Outward shift of the neighbours, maximum shift of a host atom and density of states near the Fermi level of selected point defects in crystals that contain aluminium

The table lists the outward shift of the neighbours, maximum shift of a host atom and density of states near the Fermi level of 7 point defects in crystals that contain aluminium, calculated with r2SCAN in GPAW.

| crystal | crystal structure | defect | mean outward shift of neighbours (Å) | max. shift of a host atom (Å) | DOS within 0.4 eV of the Fermi level (states/eV per atom) |
|---|---|---|---|---|---|
| Nb3Al | Pm-3n | Nb-on-Al antisite, cell of 32 atoms | 0.02 | 0.03 | 1.07 |
| AlGaCu | half-Heusler | Cu-on-Ga antisite, cell of 24 atoms | 0.02 | 0.07 | 0.28 |
| Li2AlAg | F-43m | Ag-on-Li antisite (next to 4 Al and 4 Li), cell of 32 atoms | -0.02 | 0.05 | 0.31 |
| Al5Co2 | P6_3/mmc | Al-on-Co antisite (6-fold site), cell of 28 atoms | 0.11 | 0.11 | 0.30 |
| YAl2 | cubic Laves | Al vacancy, cell of 23 atoms | -0.02 | 0.04 | 0.56 |
| CaAl2 | cubic Laves | Al vacancy, cell of 23 atoms | 0.04 | 0.07 | 0.45 |
| Al2Rh | P4/mmm | Rh vacancy, cell of 23 atoms | -0.03 | 0.08 | 0.36 |

On the whole, the maximum shift of a host atom is smaller where the density of states near the Fermi level is higher. The tendency does not hold for the Al vacancy in CaAl2 and the Ag-on-Li antisite in Li2AlAg. Although the Al vacancy in CaAl2 has the higher density of states near the Fermi level of the two (0.45 states/eV per atom, 0.31 states/eV per atom), its maximum shift of a host atom of 0.07 Å is larger than the 0.05 Å of the Ag-on-Li antisite in Li2AlAg. The Al-on-Co antisite in Al5Co2 has the largest maximum shift of a host atom in the table (0.11 Å) and the Nb-on-Al antisite in Nb3Al the smallest (0.03 Å).